**Notes on elemental crystals: elastic constant C44, elastic constant C12 and Young's modulus**

This table gives the elastic constant C44, elastic constant C12 and Young's modulus of 9 elemental crystals. The values are results of calculations with rev-vdW-DF2 in CP2K.

| crystal | structure | C44 (GPa) | C12 (GPa) | Young's modulus (GPa) |
|---|---|---|---|---|
| Tl | bcc | 12 | 28.31 | 19.69 |
| Nb | bcc | 14 | 138.12 | 73.69 |
| Hf | fcc | 69 | 85.24 | 125.71 |
| Ta | bcc | 73 | 160.13 | 177.17 |
| Pd | fcc | 73 | 163.98 | 135.88 |
| Si | diamond | 78 | 55.58 | 157.00 |
| Cu | fcc | 79 | 129.93 | 139.93 |
| Tc | fcc | 175 | 238.01 | 373.30 |
| C | diamond | 559 | 120.31 | 1109.46 |

A trend is visible. Crystals with a higher elastic constant C44 mostly show a higher Young's modulus. Compare Cu and Ta. The elastic constant C44 of Cu is higher, at 79 GPa against 73 GPa. Yet its Young's modulus is lower: 139.93 GPa against 177.17 GPa.